The table covers 9 point defects in crystals that contain platinum. Its columns give the maximum atomic spin moment and density of states near the Fermi level. Every value comes from a calculation with r2SCAN in VASP.

\begin{tabular}{lrrrr}
\hline
crystal & crystal structure & defect & max. spin moment of an atom (μB) & DOS within 0.4 eV of the Fermi level (states/eV per atom) \\
\hline
MnPt5P & P4/mmm & N interstitial, cell of 29 atoms & 4.18 & 0.36 \\
MnPtSb & half-Heusler & Pt-on-Sb antisite, cell of 24 atoms & 4.13 & 0.34 \\
Cu2AgPt & Pmm2 & 25\% Mn & 4.08 & 0.32 \\
FeNi4Pd2Pt & P4mm & Pd vacancy, cell of 31 atoms & 3.28 & 0.95 \\
Fe9CoPt2 & P2/m & Pt vacancy, cell of 23 atoms & 3.08 & 0.51 \\
TiPt3 & Cu3Au type & Fe-doped, cell of 32 atoms & 2.68 & 0.54 \\
Al2Pt & antifluorite & Fe-doped, cell of 48 atoms & 2.07 & 0.39 \\
Co3Ni3Pt2 & P4mm & 8.33\% Zn & 2.06 & 0.91 \\
Pt & fcc & close pair of Ni dopants, cell of 16 atoms & 1.14 & 1.22 \\
\hline
\end{tabular}

Pt (close pair of Ni dopants) has the highest density of states near the Fermi level in the table, at 1.22 states/eV per atom. Cu2AgPt with 25% Mn has the lowest, at 0.32 states/eV per atom. Crystals with a higher density of states near the Fermi level mostly have a smaller maximum atomic spin moment. The Pd vacancy in FeNi4Pd2Pt and Fe-doped Al2Pt break the tendency. With 0.95 states/eV per atom, the density of states near the Fermi level of the Pd vacancy in FeNi4Pd2Pt is higher than the 0.39 states/eV per atom of Fe-doped Al2Pt. Its maximum atomic spin moment, 3.28 μB, is larger than the 2.07 μB of Fe-doped Al2Pt.